A data brief on crystals of space group P-6: elastic constant C33 and shear modulus

The elastic constant C33 and shear modulus shown for the following 16 crystals of space group P-6 were obtained by calculation, with PET-OMat-S as the method and UPET 0.3.1 as the code.

| crystal | C33 (GPa) | shear modulus (GPa) |
|---|---|---|
| CaMgGeSe3 | 94.72 | 15.27 |
| Ca3Ag3BiP2 | 98.03 | 30.19 |
| Ca3Ag3SbP2 | 100.13 | 32.74 |
| Ca3Ag3As2P | 112.03 | 37.47 |
| Ca3Ag3AsP2 | 112.59 | 38.14 |
| Hf6SiSnB | 191.24 | 68.81 |
| Hf6FeTeS | 199.02 | 53.33 |
| Ni3Pt3Si2Ge | 224.45 | 54.51 |
| CdW6SnSe6 | 244.94 | 21.32 |
| Co6SiGe2 | 257.20 | 84.89 |
| Mn3Co3AsP2 | 264.01 | 81.14 |
| Ta2Nb2CrWN6 | 519.00 | 124.56 |
| Ta2VC3 | 563.66 | 89.02 |
| ZrTa2N3 | 575.40 | 161.36 |
| VMo2N3 | 583.16 | 90.74 |
| TaNbCN | 598.86 | 152.79 |

Crystals with a higher shear modulus tend to have a higher elastic constant C33 as well. For Ca3Ag3AsP2 and CdW6SnSe6, the relation is reversed. The shear modulus of Ca3Ag3AsP2 is higher (38.14 GPa against 21.32 GPa), but its elastic constant C33 is lower (112.59 GPa against 244.94 GPa).